# Calculated band gaps of crystals of three elements

The table lists the calculated band gaps of 7 crystals of three elements, obtained with LDA in SIESTA. Before these calculations, the structures were relaxed with r2SCAN+rVV10. The mean atomic mass follows directly from the composition and is not a result of the calculations.

| crystal | structure | band gap (eV) | mean atomic mass (u) |
|---|---|---|---|
| InB2P3 | Fmm2 | 0.00 | 38.2 |
| MgSnO2 | P4/nmm | 1.67 | 43.8 |
| Mg3Sn5O8 | P4mm | 1.22 | 49.7 |
| MgSnS2 | P4/nmm | 0.46 | 51.8 |
| GeSb2S4 | R-3m | 0.00 | 63.5 |
| MgSnSe2 | P4/nmm | 0.22 | 75.2 |
| IrTe6Br3 | R-3c | 1.02 | 119.8 |

- The series MgSnO2 1.67 eV, MgSnS2 0.46 eV, MgSnSe2 0.22 eV, differing by one element down a group, shows a band gap falling at every step.
- Mean atomic mass and band gap are not clearly related in these crystals.
- The band gap averages 0.89 eV among the 4 crystals that contain tin and 0.34 eV among the rest.